Table of distance to the site's neighbours and change in volume per atom for point defects in crystals that contain silicon

This table summarises the distance to the site's neighbours and change in volume per atom of 21 point defects in crystals that contain silicon. Each value comes from a SevenNet-0+D3(BJ) calculation run in SevenNet.

```
crystal,crystal structure,defect,mean distance to neighbours (Å),change in volume (%)
MoSi2,P6_222,"Mn-doped, cell of 27 atoms",2.524,-1.60
Y2Si2O7,P2_1/m,"B-doped, cell of 44 atoms",1.506,-1.45
SiSn,wurtzite,"Co-doped, cell of 36 atoms",2.459,-0.80
Mg2SiSnN4,I-4,"Cu-doped, cell of 32 atoms",2.099,-0.59
Si3Ge2C3,Cmm2,8.33% P,1.937,-0.33
Hf2SiGeO8,I-4,"Ta-doped, cell of 24 atoms",2.166,-0.24
CrSiTe3,R-3,"Ge-doped, cell of 30 atoms",2.567,-0.19
TiSi6C7,R3m,4.76% B,2.066,0.77
Si3Ge3N8,P-6,"C-doped, cell of 28 atoms",1.882,0.90
Al2SiO5,Pnma,"N-doped, cell of 32 atoms",1.690,1.01
Si5GeN8,Pm,"C-doped, cell of 28 atoms",1.740,1.32
SiO2,Fddd,"Ge-doped, cell of 36 atoms",1.736,1.45
Sc2Si2O7,C2/m,"Al-doped, cell of 33 atoms",1.756,1.67
Mg2SiGeN4,Pc,"Ga-doped, cell of 32 atoms",1.935,2.09
Mg2Si2AsP3,C2,"Te-doped, cell of 32 atoms",2.694,2.11
SiS2,P2_1/c,25% In,2.487,2.46
Si3SnO8,Cmmm,"Al-doped, cell of 24 atoms",1.913,2.83
HfSiO4,I4_1/amd,"Ge-doped, cell of 36 atoms",2.210,3.94
MgSiO3,C2/m,"Cl-doped, cell of 30 atoms",2.279,5.81
Ge2SiN4,I-42d,25% In,2.082,8.71
Si5SnC6,R3,20% Sb,2.097,8.95
```

In this table, the change in volume per atom and the distance to the site's neighbours show no clear relationship. Ga-doped Mg2SiGeN4 and Te-doped Mg2Si2AsP3 have almost the same change in volume per atom (2.09 % and 2.11 %) but clearly different values of distance to the site's neighbours (1.935 Å and 2.694 Å). Si5SnC6 with 20% Sb tops the table for change in volume per atom with 8.95 %, while Mn-doped MoSi2 comes last with −1.60 %.